Crystals that contain manganese and their minimum direct gap and maximum atomic spin moment

The minimum direct gap and maximum atomic spin moment were calculated for 6 crystals that contain manganese. The method is PBEsol. The program is SIESTA. The calculations do not give the mean atomic mass. The formula does.

```
crystal           mean atomic mass (u)  minimum direct gap (eV)  max. spin moment of an atom (μB)
MnCO3 (R-3c)                     22.99                      2.1                              4.50
Mn2CuBiSe4 (Cm)                  87.29                      0.8                              4.16
SrMnSbF (P4/nmm)                 70.83                      0.7                              3.81
KMnAs (P4/nmm)                   56.32                      0.5                              3.77
LiMnO2 (Fddd)                    23.47                      0.9                              3.33
SrMnO3 (I4/mcm)                  38.11                      0.4                              2.35
```

Crystals with a larger maximum atomic spin moment mostly have a larger minimum direct gap. SrMnSbF is an exception. Its maximum atomic spin moment is larger than that of LiMnO2 (3.81 μB against 3.33 μB). But its minimum direct gap is smaller: 0.7 eV against 0.9 eV.